For 17 crystals that contain germanium, the following table gives the density, minimum direct gap and mean nearest-neighbour distance. These values come from calculations with r2SCAN+rVV10, carried out in VASP. While the other values are calculated, the mean atomic mass simply follows from the chemical formula of each crystal.

| crystal | structure | density (g/cm³) | minimum direct gap (eV) | mean atomic mass (u) | mean nearest-neighbour distance (Å) |
|---|---|---|---|---|---|
| Mg2SiGeO6 | R3 | 4.4 | 5.68 | 24.53 | 1.846 |
| Ge3SnO8 | Cmmm | 6.4 | 1.96 | 38.72 | 1.907 |
| GeC | wurtzite | 5.8 | 3.24 | 42.32 | 1.981 |
| GeC | P6_3mc | 5.8 | 3.44 | 42.32 | 1.983 |
| NaTlGeF6 | F-43m | 5.0 | 5.67 | 46.00 | 1.989 |
| GePbC2 | P-6m2 | 7.1 | 0.39 | 75.96 | 2.025 |
| CdGeO2 | P4mm | 6.6 | 1.40 | 54.26 | 2.067 |
| Zr4GeO10 | I4/mmm | 6.2 | 0.84 | 39.83 | 2.170 |
| GeSnPb2F8 | P4mm | 7.0 | 3.85 | 63.14 | 2.228 |
| SiGe2 | P3m1 | 4.4 | 0.84 | 57.78 | 2.402 |
| SiGe7 | P-43m | 5.0 | 0.81 | 67.06 | 2.426 |
| SiGe2Sn | P-4m2 | 4.9 | 0.38 | 73.01 | 2.482 |
| Ge8Se7S | Pm | 5.2 | 1.06 | 72.87 | 2.537 |
| CdGe2Cl6 | P-3m1 | 3.5 | 3.05 | 52.26 | 2.665 |
| Ge2Sb2S5 | P-3m1 | 4.6 | 0.55 | 61.01 | 2.671 |
| GeBi3SbSe7 | P3m1 | 6.9 | 0.50 | 114.51 | 2.848 |
| GeTe | rock salt | 6.3 | 0.15 | 100.11 | 2.976 |

The mean nearest-neighbour distance ranges from 1.846 Å for Mg2SiGeO6 up to 2.976 Å for GeTe, so these two crystals mark the smallest and the largest mean nearest-neighbour distance in the table. On the whole, the mean atomic mass and the mean nearest-neighbour distance rise together: where the mean atomic mass is higher, the mean nearest-neighbour distance is mostly larger too, with some exceptions. GePbC2 and CdGe2Cl6 run against this tendency. GePbC2 has the higher mean atomic mass (75.96 u against 52.26 u), while its mean nearest-neighbour distance of 2.025 Å is smaller than the 2.665 Å of CdGe2Cl6.

Calculations of this kind do not show whether all of these crystals can actually be made, and some of them exist only on paper.